# Results for crystals of four elements: band gaps

Below are band gaps for 13 crystals of four elements, as obtained from calculations with PBEsol0 in VASP. The geometries were taken from a previous relaxation with PBE+D3(BJ). The column for mean atomic mass is computed from the formula alone. Calculations of this type leave open whether these crystals can all be made. Some of them have so far existed only on paper.

| crystal | structure | band gap (eV) | mean atomic mass (u) |
|---|---|---|---|
| CaTiCl2O2 | Pmm2 | 3.42 | 31.8 |
| TiCdCl2O2 | Pmm2 | 4.08 | 43.9 |
| AlCuBr2Cl2 | Cm | 3.86 | 53.5 |
| ScCuBr2Cl2 | Cm | 2.83 | 56.5 |
| TiHgCl2O2 | Pmm2 | 3.77 | 58.6 |
| Al4Te2SeS | P3m1 | 2.25 | 59.3 |
| CuSbBr2F2 | Pmn2_1 | 2.73 | 63.9 |
| Ga4TeSe2S | P3m1 | 1.76 | 74.6 |
| In4Te2SeS | P3m1 | 1.27 | 103.2 |
| LaY3Ge2I4 | Pm | 1.20 | 105.8 |
| LaYGeI2 | P2/m | 1.21 | 110.8 |
| WMoTe2Se2 | P-6m2 | 1.79 | 115.5 |
| La3YGe2I4 | Pm | 1.28 | 115.8 |

- A larger band gap mostly goes with a lower mean atomic mass in this table.
- WMoTe2Se2 and In4Te2SeS do not follow this tendency. WMoTe2Se2 has the larger band gap (1.79 eV against 1.27 eV), but its mean atomic mass is higher (115.5 u against 103.2 u).
- La3YGe2I4 and LaY3Ge2I4 also depart from the tendency. La3YGe2I4 has the larger band gap, 1.28 eV compared with 1.20 eV, but its mean atomic mass of 115.8 u is higher than the 105.8 u of LaY3Ge2I4.
- Averaged over the 5 entries that contain chlorine, the band gap is 3.59 eV, compared with 1.69 eV for the rest.
- Similar band gap does not imply similar mean atomic mass: Ga4TeSe2S (1.76 eV, 74.6 u) and WMoTe2Se2 (1.79 eV, 115.5 u) are an example.